# Defect formation energy and density of states near the Fermi level for boron interstitials

For a first look at boron interstitials, the table shows the defect formation energy and density of states near the Fermi level of 7 of them, as calculated with LDA in Quantum ESPRESSO 7.5.

<table>
<tr><th>crystal</th><th>crystal structure</th><th>defect</th><th>defect formation energy (eV)</th><th>DOS within 0.4 eV of the Fermi level (states/eV per atom)</th></tr>
<tr><td>ScZr2C3</td><td>I4/mmm</td><td>B interstitial, cell of 31 atoms</td><td>-0.158</td><td>0.2</td></tr>
<tr><td>Mo2BC</td><td>R-3m</td><td>B interstitial, cell of 29 atoms</td><td>0.689</td><td>0.5</td></tr>
<tr><td>Al5BP2N4</td><td>P3m1</td><td>B interstitial, cell of 37 atoms</td><td>0.721</td><td>0.1</td></tr>
<tr><td>W2MoN3</td><td>P-6m2</td><td>B interstitial, cell of 25 atoms</td><td>2.147</td><td>0.4</td></tr>
<tr><td>VBC</td><td>P-6m2</td><td>B interstitial, cell of 37 atoms</td><td>2.729</td><td>0.5</td></tr>
<tr><td>TaNbCN</td><td>R3m</td><td>B interstitial, cell of 29 atoms</td><td>3.646</td><td>0.3</td></tr>
<tr><td>CoNi3Si8</td><td>Pmmm</td><td>B interstitial, cell of 25 atoms</td><td>3.786</td><td>0.3</td></tr>
</table>

The density of states near the Fermi level does not follow the defect formation energy in any clear way for these crystals. The defect formation energy runs from -0.158 eV for the B interstitial in ScZr2C3 up to 3.786 eV for the B interstitial in CoNi3Si8.

The defect energies are for neutral defects, with atoms exchanged with the pure elements.